## Calculated mean nearest-neighbour distance and density of states at the Fermi level of crystals that contain germanium

The values in the table come from PBEsol calculations in VASP and give the mean nearest-neighbour distance and density of states at the Fermi level of 11 crystals that contain germanium.

```
crystal      structure  mean nearest-neighbour distance (Å)  DOS at the Fermi level (states/eV per atom)
CoNiSiGe          P2_1                               2.3352                                         0.46
CoPtSiGe        Pmn2_1                               2.3445                                         0.19
Ni3PdGe4            Pm                               2.3637                                         0.28
Ta3Ni3SiGe2        P-6                               2.4356                                         0.85
PdPtSiGe        Pmn2_1                               2.4497                                         0.29
PdPtGe2         Pmc2_1                               2.4848                                         0.29
Hf3Co3SiGe2        P-6                               2.4884                                         0.72
Ge5Sn3           P-43m                               2.5535                                         0.05
TaMoSi2Ge2          Cm                               2.6444                                         0.27
ZrTiGe            Cmcm                               2.6564                                         1.22
BaGe              Cmcm                               3.0126                                         0.36
```

Across the table, the mean nearest-neighbour distance gives no clear indication of the density of states at the Fermi level. With 2.6444 Å and 2.6564 Å, the mean nearest-neighbour distance of TaMoSi2Ge2 and ZrTiGe is almost equal, while the density of states at the Fermi level is 0.27 states/eV per atom for TaMoSi2Ge2 and 1.22 states/eV per atom for ZrTiGe. Whether every crystal in this list can be made remains open, since calculations like these do not address it. Some are known only on paper.